The table below lists the volume per atom, formation energy and density of 9 crystals of space group Cm, which I calculated with PBE+D3 in SIESTA 5.4.2.

| crystal | volume per atom (Å³) | formation energy (eV/atom) | density (g/cm³) |
|---|---|---|---|
| Al5SbAs4 | 24.61 | −0.42 | 3.8 |
| Sb4SeS5 | 25.40 | −0.32 | 4.7 |
| Mg3Cd4Te6Se | 33.42 | −0.60 | 4.9 |
| Ga5SbAs4 | 24.87 | −0.32 | 5.1 |
| In5SbAs4 | 30.61 | −0.22 | 5.4 |
| Cd5Hg3Te8 | 35.10 | −0.27 | 6.5 |
| Cd4Hg3Te6Se | 34.17 | −0.29 | 6.6 |
| Bi2Sb2Te4SeS | 31.82 | −0.25 | 6.7 |
| BiSbTe2Se | 32.35 | −0.26 | 6.8 |

I find the highest density for BiSbTe2Se, at 6.8 g/cm³, and the lowest for Al5SbAs4, at 3.8 g/cm³. If I compare two crystals from the table, the one with the higher density more often than not has the higher formation energy. I would point to Cd4Hg3Te6Se and In5SbAs4 as a case that goes against this. Although Cd4Hg3Te6Se has the higher density (6.6 g/cm³, compared with 5.4 g/cm³), its formation energy (−0.29 eV/atom) is lower than that of In5SbAs4 (−0.22 eV/atom). Of the crystals in the table, 5 contain tellurium. Their mean density is 6.3 g/cm³, against 4.8 g/cm³ for the remaining ones. I find a rise in density at each step of Al5SbAs4 3.8 g/cm³, Ga5SbAs4 5.1 g/cm³, In5SbAs4 5.4 g/cm³, where one element is replaced by the one below it in the group. Calculations of this kind leave open whether each of these crystals can be made. A few exist only on paper.